### Computed layer spacing, band gap and mean nearest-neighbour distance across sheets that contain oxygen

Below are the layer spacing, band gap and mean nearest-neighbour distance of 6 sheets that contain oxygen. All values come from vdW-DF-cx calculations run in SIESTA.

```
crystal,form,layer spacing (Å),band gap (eV),mean nearest-neighbour distance (Å)
LaIO,2 layers,8.972,3.305,2.7495
MoO3,2 layers,7.085,1.500,1.7787
ZrMo2O8,2 layers,5.774,3.007,1.7976
SnO,4 layers,4.787,0.305,2.2639
CoO2,2 layers,4.172,0.000,1.8659
CuSnO2,4 layers,3.849,0.000,2.0442
```

Ranked by layer spacing, LaIO stands at the top with 8.972 Å and CuSnO2 at the bottom with 3.849 Å. Where the layer spacing is larger, the band gap is usually larger too. For MoO3 and ZrMo2O8, things go the other way: MoO3 leads in layer spacing with 7.085 Å against 5.774 Å, but its band gap is smaller, at 1.500 eV compared with 3.007 eV.